The maximum gap near the Fermi level, change in volume per atom and distance to the site's neighbours of point defects in crystals that contain titanium

Calculations with r2SCAN in VASP 6.6.1 gave the maximum gap near the Fermi level, change in volume per atom and distance to the site's neighbours of 14 point defects in crystals that contain titanium. The table below shows the results.

```
crystal     crystal structure                      defect  max. gap near the Fermi level (eV)  change in volume (%)  mean distance to neighbours (Å)
SrTi2PbO6                Pmm2                     16.7% N                                1.25                 12.06                            2.062
Ti2N2O                     Cc                       25% C                                0.46                  2.66                            2.144
NaLaTi2O6               I-42m                      25% Nb                                2.69                  2.47                            1.985
SrTiO3       cubic perovskite  Hf-doped, cell of 35 atoms                                2.43                  2.19                            2.037
Ba2TiSnO6               Fm-3m  Pb-doped, cell of 40 atoms                                2.06                  1.37                            2.146
ZrHfTi2O8                  Cm                      25% Pd                                1.91                  0.85                            2.008
HfTi2GeO8                  P3                     4.17% N                                2.68                  0.70                            1.960
KLaTi2O6               P4/mmm                     4.17% N                                1.36                  0.53                            2.000
Zr2HfTiO8                C222                     4.17% N                                1.59                  0.51                            2.130
TiO2                   P6_222                    5.56% Br                                3.66                  0.44                            2.504
BaTiSe3                  P3m1                    11.1% As                                0.62                 -0.08                            3.054
Ba2SrTi3O9               Amm2  Fe-doped, cell of 30 atoms                                0.58                 -0.65                            1.983
LaTiNO2            I2_12_12_1   Y-doped, cell of 30 atoms                                1.82                 -0.89                            2.369
Ti2SnPbO6                P4mm                     8.33% F                                1.17                 -1.65                            1.991
```

The change in volume per atom of SrTi2PbO6 with 16.7% N is 12.06 %. This is the largest value in the table. The change in volume per atom of Ti2SnPbO6 with 8.33% F is the smallest, at -1.65 %. No clear link between the maximum gap near the Fermi level and the change in volume per atom appears in these data. The mean change in volume per atom is 4.53 % for the 3 crystals that contain strontium. It is 0.63 % for the rest.